### Crystals that contain zinc compared by shear modulus, formation energy, elastic constant C12 and elastic constant C44

The table below gathers 7 crystals that contain zinc and gives their shear modulus, formation energy, elastic constant C12 and elastic constant C44, all calculated with PBE in VASP.

```
crystal	structure	shear modulus (GPa)	formation energy (eV/atom)	C12 (GPa)	C44 (GPa)
ZnFe2Co	P4/mmm	68	-0.0026	150.4	118.1
VZn3	Cu3Au type	66	-0.0429	87.3	86.1
ZnCu	CsCl type	33	-0.0838	110.1	83.3
ZnCd2Te3	I-4m2	16	-0.4480	19.5	21.0
CaZn6CdS8	P-42m	21	-0.8790	52.0	26.4
MgZn4S5	R3m	29	-0.9187	49.9	23.7
MgZnSiGeO6	R3	79	-2.1311	135.5	47.3
```

Of all the crystals listed, ZnFe2Co has the highest formation energy, namely -0.0026 eV/atom, and MgZnSiGeO6 the lowest, namely -2.1311 eV/atom. Broadly speaking, a higher elastic constant C44 goes hand in hand with a higher formation energy in this table. The comparison between MgZnSiGeO6 and ZnCd2Te3 breaks the pattern. The elastic constant C44 is 47.3 GPa for MgZnSiGeO6 and 21.0 GPa for ZnCd2Te3, but the formation energy of MgZnSiGeO6, -2.1311 eV/atom, is lower than the -0.4480 eV/atom found for ZnCd2Te3.